# Formation energy, volume per atom and band gap on the k-point mesh across crystals of space group Cc that contain oxygen

Using VASP 6.6.1 with PBE+U, we calculated the formation energy, volume per atom and band gap on the k-point mesh of 6 crystals of space group Cc that contain oxygen. The table summarises these values. Zero stands for any gap under 0.1 eV.

| crystal | formation energy (eV/atom) | volume per atom (Å³) | gap on the k-point mesh (eV) |
|---|---|---|---|
| Ba2CrOF6 | -3.55 | 15.7 | 0.6 |
| Sr2CrOF6 | -3.52 | 13.8 | 0.7 |
| Ca2CrOF6 | -3.46 | 12.8 | 0.9 |
| MnCr4O7 | -2.02 | 11.3 | 1.1 |
| Na3NiAgO3 | -1.15 | 15.4 | 1.6 |
| V3CdPbO9 | -2.15 | 13.8 | 1.6 |

For Ca2CrOF6 0.9 eV, Sr2CrOF6 0.7 eV, Ba2CrOF6 0.6 eV, which differ only in one element from the same group, the band gap on the k-point mesh decreases from each crystal to the next. There is a general tendency for the formation energy to be higher in crystals whose band gap on the k-point mesh is larger. Not every pair follows this. Although V3CdPbO9 has a larger band gap on the k-point mesh than MnCr4O7 (1.6 eV against 1.1 eV), its formation energy is lower (-2.15 eV/atom against -2.02 eV/atom). Averaged over the 3 crystals that contain fluorine, the band gap on the k-point mesh is 0.7 eV, compared with 1.4 eV for the remaining crystals.